Below are 11 crystals of two elements. Their transverse speed of sound, elastic constant C11 and elastic constant C33 come from calculations with PET-MAD-S 1.6 in UPET 0.3.1.

<table>
<tr><th>crystal</th><th>structure</th><th>transverse speed of sound (km/s)</th><th>C11 (GPa)</th><th>C33 (GPa)</th></tr>
<tr><td>VN</td><td>WC type</td><td>6.4</td><td>624</td><td>830</td></tr>
<tr><td>AlMo3</td><td>P4/mmm</td><td>2.7</td><td>279</td><td>261</td></tr>
<tr><td>NbAs</td><td>I4_1md</td><td>3.3</td><td>257</td><td>198</td></tr>
<tr><td>GaP</td><td>wurtzite</td><td>3.5</td><td>153</td><td>179</td></tr>
<tr><td>NbAu3</td><td>P4/mmm</td><td>1.6</td><td>208</td><td>164</td></tr>
<tr><td>SiGe3</td><td>P-4m2</td><td>3.0</td><td>134</td><td>111</td></tr>
<tr><td>Ge3Pb</td><td>P6_3mc</td><td>2.0</td><td>85</td><td>104</td></tr>
<tr><td>Al2Te3</td><td>R-3c</td><td>2.0</td><td>96</td><td>98</td></tr>
<tr><td>Al2Sn</td><td>CdI2 type</td><td>1.1</td><td>77</td><td>97</td></tr>
<tr><td>Th2Sn</td><td>I4/mcm</td><td>1.6</td><td>99</td><td>79</td></tr>
<tr><td>Na2Ga3</td><td>I4/mmm</td><td>1.8</td><td>82</td><td>54</td></tr>
</table>

Crystals with a higher elastic constant C33 mostly have a higher transverse speed of sound as well. This is a trend, not a strict rule. NbAu3 and Al2Te3 go against this trend. The elastic constant C33 of NbAu3 is higher (164 GPa against 98 GPa). But its transverse speed of sound is lower (1.6 km/s against 2.0 km/s). The highest transverse speed of sound belongs to VN, with 6.4 km/s. The lowest transverse speed of sound belongs to Al2Sn, with 1.1 km/s.